# Crystals with the fluorite structure that contain hydrogen, with computed lattice parameter a, entropy at 298 K and density

The following values of lattice parameter a, entropy at 298 K and density were computed for 8 crystals with the fluorite structure that contain hydrogen. All calculations were performed with PBEsol in VASP.

| crystal | a (Å) | entropy at 298 K (J/(K·mol of atoms)) | density (g/cm³) |
|---|---|---|---|
| CaH2 | 5.368 | 12.1 | 1.808 |
| ScH2 | 4.728 | 9.4 | 2.951 |
| SrH2 | 5.798 | 16.1 | 3.054 |
| BaH2 | 6.273 | 19.6 | 3.749 |
| VH2 | 4.165 | 9.0 | 4.868 |
| LaH2 | 5.592 | 15.9 | 5.354 |
| NbH2 | 4.515 | 11.3 | 6.852 |
| LuH2 | 4.964 | 14.8 | 9.611 |

- Of the crystals listed, BaH2 has the highest entropy at 298 K (19.6 J/(K·mol of atoms)), while VH2 has the lowest entropy at 298 K (9.0 J/(K·mol of atoms)).
- Crystals with a larger lattice parameter a are generally found to have a higher entropy at 298 K as well, although the trend is not followed in every case.
- If CaH2 is compared with LuH2, the tendency is seen to be reversed. The lattice parameter a of CaH2 (5.368 Å) is larger than that of LuH2 (4.964 Å), whereas its entropy at 298 K (12.1 J/(K·mol of atoms)) is lower than that of LuH2 (14.8 J/(K·mol of atoms)).
- For CaH2 12.1 J/(K·mol of atoms), SrH2 16.1 J/(K·mol of atoms), BaH2 19.6 J/(K·mol of atoms), the entropy at 298 K is seen to rise with each step down the group of the element that is varied.